We calculated the elastic constant C11, volume per atom and Young's modulus of 13 crystals of three elements with MACE-MPA-0, using MACE 0.3.16, and list them in the following table.

```
crystal,C11 (GPa),volume per atom (Å³),Young's modulus (GPa)
Zr3RuN4 (I4/mmm),376,11.585,249.5
YGaO3 (cubic perovskite),318,11.337,240.2
FeCo6Pt (P4/mmm),265,11.771,235.2
Ti7NbC4 (R3m),253,13.438,151.8
SrRuO3 (cubic perovskite),239,12.620,157.0
HoOs2Ge2 (I4/mmm),218,18.031,152.6
FeNi3S8 (R-3),208,14.170,166.6
ZrSiC2 (P6_3mc),203,13.511,95.9
Zn6CuO7 (R3m),193,12.353,96.3
TaAl2Cu (I-4m2),187,15.299,125.2
DyPtBi (half-Heusler),150,25.299,95.1
KAl9Co2 (P6/mmm),121,17.904,110.4
Ba3Te2Se (P-6m2),51,42.016,44.9
```

Ba3Te2Se has the largest volume per atom (42.016 Å³) and YGaO3 the smallest volume per atom (11.337 Å³). Crystals with a larger volume per atom tend to have a lower elastic constant C11. Exceptions exist. One is HoOs2Ge2, whose volume per atom of 18.031 Å³ is larger than the 12.353 Å³ of Zn6CuO7, while its elastic constant C11 of 218 GPa is higher than the 193 GPa of Zn6CuO7.